# Results for crystals of space group R3m that contain tellurium, maximum zone-centre phonon frequency without LO shift, shear modulus and elastic constant C44

All 14 crystals of space group R3m that contain tellurium in the table were run through UPET 0.3.1 with PET-OMat-S to obtain their maximum zone-centre phonon frequency without LO shift, shear modulus and elastic constant C44. Whether every crystal listed here can actually be made is not settled by calculations like these, and some are known only on paper.

```
crystal      max. phonon at Γ, no LO shift (cm⁻¹)  shear modulus (GPa)  C44 (GPa)
NiCuTeSe                                      185                   29      38.56
CdNiTeSe                                      209                    8       7.79
Zn7Te5Se2                                     215                   21      18.37
Zn5Te3Se2                                     218                   22      19.36
Sc2Ni2SnTe                                    245                   59      61.52
Hg5Te2S3                                      251                   14      12.27
MgCd4Te4Se                                    257                   13      10.92
ScAuTe2                                       263                    4       1.57
Zn5Hg2Te6S                                    288                   17      15.95
Mg2Hg2TeSe3                                   295                   13      11.40
ZnAlSbTe                                      306                   26      23.11
CuHgTeS                                       309                   12      14.81
LiInTe2                                       339                    3       1.37
Mg5Hg2TeS6                                    363                   17      14.69
```

Sc2Ni2SnTe has the highest shear modulus of the set, 59 GPa, while the lowest shear modulus is that of LiInTe2, 3 GPa. There is a general tendency for a higher shear modulus to come with a higher elastic constant C44. Not every pair follows the tendency. The shear modulus of Hg5Te2S3 is higher than that of CuHgTeS (14 GPa versus 12 GPa), while its elastic constant C44 of 12.27 GPa is lower than the 14.81 GPa of CuHgTeS. Those that contain nickel, 3 in number, average a shear modulus of 32 GPa. For the other crystals the mean is 15 GPa.